The following table collects density and mean nearest-neighbour distance for 11 crystals that contain niobium. These are calculated values, obtained with revPBE using SIESTA 5.4.2.

| crystal | density (g/cm³) | mean nearest-neighbour distance (Å) |
|---|---|---|
| LiNbO3 (R-3) | 4.14 | 1.9624 |
| Ti3NbO8 (C2/m) | 4.50 | 1.9906 |
| TiNb3O8 (Immm) | 5.32 | 2.0287 |
| TaNb2N3 (C2/m) | 10.26 | 2.1941 |
| NbN (NiAs type) | 8.16 | 2.2249 |
| ZrHfNbN3 (I4mm) | 9.53 | 2.2282 |
| Ta2Nb3C5 (Immm) | 10.25 | 2.2412 |
| TaNb3C4 (Imm2) | 8.95 | 2.2780 |
| TaNbSe5 (I4mm) | 3.86 | 2.4703 |
| Ti6TaNbSi8 (Fmmm) | 5.34 | 2.6141 |
| Nb3Sn (Pm-3n) | 8.60 | 2.7563 |

If we compare the density with the mean nearest-neighbour distance, no clear pattern appears in this set of crystals. The mean nearest-neighbour distance ranges from 1.9624 Å for LiNbO3 to 2.7563 Å for Nb3Sn.